The table below lists the bulk modulus, maximum zone-centre phonon frequency without LO shift, formation energy and elastic constant C33 of 13 crystals that contain tin, all calculated with SevenNet-0 in SevenNet 0.13.0.

| crystal | structure | bulk modulus (GPa) | max. phonon at Γ, no LO shift (cm⁻¹) | formation energy (eV/atom) | C33 (GPa) |
|---|---|---|---|---|---|
| HfSi2SnO8 | I-4m2 | 202.43 | 967 | -2.6645 | 438.0 |
| Si6GeSnC6 | R3m | 154.01 | 841 | 0.0977 | 264.7 |
| Si2Sn2C | R3m | 57.27 | 755 | 0.6262 | 106.0 |
| Sr3HfSn2O9 | P4/mmm | 146.98 | 746 | -2.6197 | 284.8 |
| Ti2CdSnO6 | R3 | 90.95 | 634 | -2.2860 | 68.4 |
| HfSnSO2 | P4/mmm | 129.22 | 466 | -1.9452 | 190.9 |
| Zn2SnF6 | P-62m | 67.49 | 417 | -2.1842 | 97.7 |
| Si9Sn | I-4 | 79.03 | 415 | 0.0327 | 120.5 |
| CdSnS3 | R32 | 67.04 | 316 | -0.3849 | 88.2 |
| Mg2Ni2Sn | P4/mbm | 88.35 | 263 | -0.2040 | 90.2 |
| Ga2Ni2Sn | P4/mbm | 120.18 | 231 | -0.2342 | 163.8 |
| Ni2AuSn3 | P6_3/mmc | 95.25 | 200 | -0.2674 | 153.8 |
| La4InGe4Sn | P4/m | 57.78 | 182 | -0.8302 | 83.8 |

A higher elastic constant C33 tends to go with a higher bulk modulus in this table. One pair that breaks the pattern is Si2Sn2C and Ti2CdSnO6. Although Si2Sn2C has a higher elastic constant C33 (106.0 GPa, compared with 68.4 GPa for Ti2CdSnO6), its bulk modulus is lower (57.27 GPa, compared with 90.95 GPa). Among the 3 crystals that contain hafnium, the mean bulk modulus comes to 159.54 GPa, whereas the other crystals average 87.73 GPa. No crystal in the table has a bulk modulus above that of HfSi2SnO8, which comes to 202.43 GPa, and none falls below that of Si2Sn2C, at 57.27 GPa.